Each of the 9 crystals of four elements in the table was calculated with PBEsol in VASP 6.6.1, and the columns give the elastic constant C33, density of states near the Fermi level and minimum optical phonon frequency that came out.

| crystal | structure | C33 (GPa) | DOS within 0.2 eV of the Fermi level (states/eV per atom) | min. optical phonon at Γ (cm⁻¹) |
|---|---|---|---|---|
| YPbPS | P4/mmm | 172 | 0.071 | 59.95 |
| AlGa2As2N | P3m1 | 193 | 0.072 | 53.87 |
| Al5CuWMo | P4/mmm | 318 | 0.118 | 99.92 |
| Ti2NbCN2 | I4/mmm | 684 | 0.345 | 208.50 |
| TaNb2CN2 | P-6m2 | 820 | 0.399 | 134.07 |
| CdSiCS | P3m1 | 328 | 0.427 | 77.99 |
| Al3CoNiPt | P4mm | 227 | 0.476 | 83.61 |
| Sr2NiCuSb2 | P-6m2 | 74 | 0.551 | 62.40 |
| HfV2CN2 | I4/mmm | 754 | 0.709 | 126.33 |

- TaNb2CN2 has the highest elastic constant C33 in the table, at 820 GPa, and Sr2NiCuSb2 has the lowest elastic constant C33, at 74 GPa.
- A higher minimum optical phonon frequency is usually found in the crystals with a higher elastic constant C33, although not in every case.
- Compare AlGa2As2N with Sr2NiCuSb2. Although AlGa2As2N has a higher elastic constant C33 (193 GPa versus 74 GPa), its minimum optical phonon frequency is lower (53.87 cm⁻¹ versus 62.40 cm⁻¹).
- If we split the table into the 4 crystals that contain carbon and the rest, the mean elastic constant C33 comes out at 646 GPa and 197 GPa respectively.